**Screening crystals with the rock-salt structure by volume per atom and density**

The table below lists the volume per atom and density of 14 crystals with the rock-salt structure, calculated with PBEsol+D3 in GPAW 26.7.0.

| crystal | volume per atom (Å³) | density (g/cm³) |
|---|---|---|
| CoO | 9.60 | 6.5 |
| CsH | 29.32 | 3.8 |
| TiC | 9.76 | 5.1 |
| LiCl | 15.70 | 2.2 |
| HfN | 11.23 | 14.2 |
| TaN | 10.29 | 15.7 |
| SnTe | 30.24 | 6.8 |
| PbTe | 32.50 | 8.6 |
| MgS | 17.13 | 2.7 |
| NiO | 8.79 | 7.1 |
| HfC | 12.12 | 13.1 |
| AgCl | 19.62 | 6.1 |
| KI | 41.50 | 3.3 |
| LiH | 7.50 | 0.9 |

Across the table, the density does not follow the volume per atom in any obvious way. Density follows directly from two numbers: the mean atomic mass and the volume per atom. Dividing the first, in u, by the second, in Å³, and multiplying by 1.6605 gives g/cm³. The volume per atom ranges from 7.50 Å³ for LiH to 41.50 Å³ for KI.